Crystals of space group I4/mmm: maximum atomic spin moment and mean nearest-neighbour distance

VASP calculations with LDA supplied the maximum atomic spin moment and mean nearest-neighbour distance of the 10 crystals of space group I4/mmm tabulated below. Unlike the other columns, the mean atomic mass requires no calculation beyond the formula.

| crystal | max. spin moment of an atom (μB) | mean nearest-neighbour distance (Å) | mean atomic mass (u) |
|---|---|---|---|
| Ni2Pt | 0.6 | 2.4628 | 104.16 |
| LuFe2B2C | 1.5 | 1.8297 | 53.38 |
| Co | 1.6 | 2.3695 | 58.93 |
| Pr2CuO4 | 1.7 | 2.1384 | 58.48 |
| ZrCr4N5 | 1.9 | 1.9564 | 36.92 |
| Sr4ZrTiMn2O12 | 2.5 | 2.0394 | 39.57 |
| Nd2CuO4 | 2.7 | 2.1282 | 59.43 |
| Sr3Fe2O6 | 2.8 | 2.0524 | 42.78 |
| Eu2TiO4 | 6.5 | 2.0470 | 59.40 |
| Gd2CuO4 | 6.8 | 2.0996 | 63.15 |

Ni2Pt shows the largest mean nearest-neighbour distance in the table (2.4628 Å), while LuFe2B2C shows the smallest (1.8297 Å). Crystals with a larger mean nearest-neighbour distance tend to have a higher mean atomic mass as well. Against the trend, Co combines a larger mean nearest-neighbour distance than Gd2CuO4 (2.3695 Å versus 2.0996 Å) with a lower mean atomic mass (58.93 u versus 63.15 u).